Below are the defect formation energy, outward shift of the neighbours and maximum shift of a host atom of 6 cadmium vacancies in crystals that contain lead. Each value was computed with PBEsol in VASP 6.6.1.

| crystal | crystal structure | defect | defect formation energy (eV) | mean outward shift of neighbours (Å) | max. shift of a host atom (Å) |
|---|---|---|---|---|---|
| Cs2CdPbF6 | Fm-3m | Cd vacancy, cell of 39 atoms | 4.74 | 0.179 | 0.2 |
| CdPbSe2 | R-3m | Cd vacancy, cell of 27 atoms | 1.84 | 0.126 | 0.1 |
| CdPbTe2 | R-3m | Cd vacancy, cell of 27 atoms | 1.28 | 0.044 | 0.1 |
| Zr5CdPb3 | P6_3/mcm | Cd vacancy, cell of 35 atoms | 0.87 | −0.114 | 0.2 |
| Cd2PbTe2Se | Cm | Cd vacancy (site 4 of 4), cell of 35 atoms | 1.90 | −0.189 | 0.4 |
| Na2CdPb | F-43m | Cd vacancy, cell of 31 atoms | 0.60 | −0.203 | 0.4 |

No crystal in the table exceeds the defect formation energy of the Cd vacancy in Cs2CdPbF6, which is 4.74 eV, and none falls below that of the Cd vacancy in Na2CdPb, which is 0.60 eV. Crystals with a higher defect formation energy tend to have a larger outward shift of the neighbours. Compare the Cd vacancy in Cd2PbTe2Se (defect formation energy 1.90 eV, outward shift of the neighbours −0.189 Å) with the Cd vacancy in CdPbTe2 (defect formation energy 1.28 eV, outward shift of the neighbours 0.044 Å). The defect formation energy is higher for the Cd vacancy in Cd2PbTe2Se, but the outward shift of the neighbours is smaller, contrary to the tendency. Defect energies are for neutral defects, with atoms exchanged with the pure elements.